The table below lists the ionisation energy and minimum direct gap of 15 films with (11-20) faces, all calculated with HSEsol in VASP 6.6.1. The geometries came from an earlier relaxation with r2SCAN.

```
crystal            crystal structure             film  ionisation energy (eV)  minimum direct gap (eV)
RbSbF6(11-20)                    R-3            7.7 Å                  11.514                     7.73
ScInO3(11-20)                    R3c           10.8 Å                   7.605                     3.41
MgCdS2(11-20)                    R3m            8.1 Å                   6.982                     3.38
Si2GeSn(11-20)                  P3m1  6.2 Å, H-capped                   5.499                     3.06
HgCdTe2(11-20)                  P3m1            4.6 Å                   5.928                     2.58
MgZnO2(11-20)                   R-3m            7.5 Å                   5.801                     2.32
ZnSiN2(11-20)                   P3m1            9.1 Å                   5.897                     2.30
AlGa4P5(11-20)                   R3m            7.7 Å                   5.927                     2.30
NaBeAs(11-20)               P6_3/mmc            9.6 Å                   5.044                     2.15
Si5Sn(11-20)                    P3m1  6.0 Å, H-capped                   5.276                     2.07
Cd2HgTeS2(11-20)                P3m1            6.4 Å                   6.156                     2.06
InAs(11-20)                 wurtzite            6.4 Å                   5.676                     1.76
InCdSbS(11-20)                   R3m            6.6 Å                   5.526                     1.75
AlGeP(11-20)                    P3m1            3.9 Å                   5.616                     1.68
RbPb2AsBr2(11-20)              P-6m2            8.6 Å                   4.454                     1.32
```

- The largest minimum direct gap in the table was found for RbSbF6(11-20) (7.73 eV), the smallest minimum direct gap for RbPb2AsBr2(11-20) (1.32 eV).
- A higher ionisation energy tended to go with a larger minimum direct gap in this set.
- Against this tendency, Cd2HgTeS2(11-20) had a higher ionisation energy than Si2GeSn(11-20) (6.156 eV against 5.499 eV) but a minimum direct gap that was smaller (2.06 eV against 3.06 eV).